# Computed densities of states near the Fermi level for crystals that contain carbon

The densities of states near the Fermi level shown here for 11 crystals that contain carbon come from r2SCAN calculations run in Quantum ESPRESSO 7.5. These calculations start from structures that were relaxed with PBE beforehand. Unlike the other columns, the mean atomic mass is simply worked out from each formula.

| crystal | structure | DOS within 0.2 eV of the Fermi level (states/eV per atom) | mean atomic mass (u) |
|---|---|---|---|
| Hf2CN | Pmmn | 0.19 | 95.7 |
| HfC | rock salt | 0.13 | 95.3 |
| ZrHf4C4O | R3m | 0.28 | 86.9 |
| TiW4CN4 | P3m1 | 0.50 | 85.1 |
| Sc2Cu3Ru3C2 | P4mm | 0.38 | 60.8 |
| Zr6CN3 | R3 | 0.59 | 60.1 |
| Ti3WCN3 | P3m1 | 0.62 | 47.7 |
| Co2CS | Pmn2_1 | 0.72 | 40.5 |
| NbSiC2 | P6_3mc | 0.39 | 36.3 |
| Ti3CN2 | P-3m1 | 0.37 | 30.6 |
| SiC | NiAs type | 0.11 | 20.0 |

Among these, Co2CS has the highest density of states near the Fermi level (0.72 states/eV per atom) and SiC has the lowest density of states near the Fermi level (0.11 states/eV per atom). Sorting by density of states near the Fermi level doesn't bring the mean atomic mass into any clear order here. The mean density of states near the Fermi level is 0.20 states/eV per atom across the 3 crystals that contain hafnium, compared with 0.46 states/eV per atom across the others.